# A table of outward shift of the neighbours, density of states near the Fermi level, maximum shift of a host atom and defect formation energy for phosphorus vacancies

Calculated values of outward shift of the neighbours, density of states near the Fermi level, maximum shift of a host atom and defect formation energy for 18 phosphorus vacancies are collected in the table. All calculations used PBEsol and were run in VASP 6.6.1.

```
crystal    crystal structure                                                                 defect  mean outward shift of neighbours (Å)  DOS within 0.4 eV of the Fermi level (states/eV per atom)  max. shift of a host atom (Å)  defect formation energy (eV)
Ta2WMoP4                  Cm               P vacancy (next to 1 Mo, 2 Ta and 3 W), cell of 23 atoms                                  0.01                                                       0.48                          0.089                           3.8
TaP4                    C2/c                     P vacancy (next to 2 P and 2 Ta), cell of 29 atoms                                 −0.08                                                       0.40                          0.263                           2.6
WMoAsP3                   Cm                              P vacancy (next to 1 P), cell of 35 atoms                                 −0.22                                                       0.35                          0.246                           3.4
NiP3                    Im-3                                            P vacancy, cell of 31 atoms                                 −0.02                                                       0.38                          0.184                           1.3
HfRuP                  P-62m                    P vacancy (next to 6 Hf and 3 Ru), cell of 26 atoms                                 −0.08                                                       0.49                          0.190                           4.3
Ni2AsP                 P-6m2                                            P vacancy, cell of 35 atoms                                  0.27                                                       0.48                          0.404                           0.8
Ca2Cu6P5              I4/mmm                              P vacancy (site 3 of 3), cell of 25 atoms                                 −0.05                                                       0.24                          0.138                           1.7
SrCd2SbP                P3m1                                            P vacancy, cell of 29 atoms                                 −0.16                                                       0.15                          0.911                           1.9
CaFe2AsP                I4mm                                            P vacancy, cell of 24 atoms                                 −0.15                                                       0.69                          0.160                           4.6
BaRu2P2               I4/mmm                                            P vacancy, cell of 24 atoms                                  0.01                                                       0.55                          0.040                           5.0
Ga3Sb2P                 P3m1                                            P vacancy, cell of 23 atoms                                 −0.52                                                       0.27                          1.992                           2.2
Ga2SbP                  P3m1                                            P vacancy, cell of 35 atoms                                 −0.56                                                       0.16                          2.203                           1.6
MoP                  WC type  P vacancy, +1.2% biaxial strain in the (0001) plane, cell of 35 atoms                                  0.01                                                       0.53                          0.061                           3.5
LaCo2P2               I4/mmm                                            P vacancy, cell of 24 atoms                                  0.04                                                       0.80                          0.109                           3.4
SrIrP                  P2_13                                            P vacancy, cell of 23 atoms                                 −0.61                                                       0.43                          0.616                           4.5
Al2InAuP4               Pmm2                    P vacancy (next to 2 Al and 2 Au), cell of 31 atoms                                  0.59                                                       0.26                          0.716                           1.4
In3SbPN                 P3m1                                            P vacancy, cell of 23 atoms                                 −0.38                                                       0.28                          0.438                           1.3
InBP2                    R3m                              P vacancy (4-fold site), cell of 27 atoms                                  0.33                                                       0.14                          0.417                          −0.5
```

Crystals with a higher density of states near the Fermi level tend to have a smaller maximum shift of a host atom. One departure from this trend concerns the P vacancy in SrIrP and the P vacancy in Ca2Cu6P5. Although the density of states near the Fermi level of the P vacancy in SrIrP is higher (0.43 states/eV per atom versus 0.24 states/eV per atom), its maximum shift of a host atom is larger (0.616 Å versus 0.138 Å).

The defects are neutral, and their energies refer to atoms exchanged with the pure elements.